In this example, FLEUR and PBEsol were used to calculate the Fermi velocity and net spin moment per atom for 6 crystals of space group P-3m1, and the results are collected in the table below. The structures used here were relaxed beforehand with a different method, PBE. Only the mean atomic mass is not calculated here. It is simply derived from the formula of each crystal.

```
crystal,mean Fermi velocity (×10⁵ m/s),mean atomic mass (u),net moment per atom (μB)
TiCrS2,2.942,41,0.835
TiCrO2,1.845,33,0.993
HfCrN2,3.820,65,0.602
TiCrTe2,2.541,89,0.972
NbMnBi2,2.784,141,0.944
TiCrSe2,2.739,64,0.966
```

For these crystals, ranking by Fermi velocity and ranking by net spin moment per atom give the same list read backwards, with no exceptions. Among these crystals, TiCrO2 has the largest net spin moment per atom (0.993 μB). The smallest value, 0.602 μB, is found for HfCrN2. Consider the series TiCrO2 0.993 μB, TiCrS2 0.835 μB, TiCrSe2 0.966 μB, TiCrTe2 0.972 μB. From one crystal to the next, a single element is replaced by the one below it in the same group, yet the net spin moment per atom follows no single direction.